# Point defects in crystals that contain tellurium: density of states near the Fermi level, outward shift of the neighbours and maximum shift of a host atom

Listed here are 7 point defects in crystals that contain tellurium with their density of states near the Fermi level, outward shift of the neighbours and maximum shift of a host atom. I obtained every value from PBE calculations run in CP2K.

```
crystal     crystal structure                                             defect  DOS within 0.4 eV of the Fermi level (states/eV per atom)  mean outward shift of neighbours (Å)  max. shift of a host atom (Å)
ScTe                 P6_3/mmc         Te vacancy (site 2 of 2), cell of 31 atoms                                                       0.78                                -0.293                           0.30
LiBTeS                   Pmm2                       Li vacancy, cell of 31 atoms                                                       0.16                                -0.101                           0.34
CdSnTe2                  Cmmm  Sn-on-Te antisite (site 4 of 4), cell of 24 atoms                                                       0.31                                -0.065                           0.27
NiSbTe4                  P2/m                       Ni vacancy, cell of 23 atoms                                                       0.48                                 0.100                           0.45
NbRe3Te4S4                R3m                 S-on-Re antisite, cell of 24 atoms                                                       0.41                                -0.221                           0.28
PtTe2               CdI2 type                       Pt vacancy, cell of 26 atoms                                                       0.45                                 0.037                           0.06
PtTeSe                      –  Te vacancy (site 1 of 3), sheet, cell of 35 atoms                                                       0.27                                 0.010                           0.12
```

Sorting by outward shift of the neighbours does not bring the maximum shift of a host atom into any clear order. At the top end of outward shift of the neighbours is the Ni vacancy in NiSbTe4 with 0.100 Å. At the bottom end is the Te vacancy in ScTe with -0.293 Å.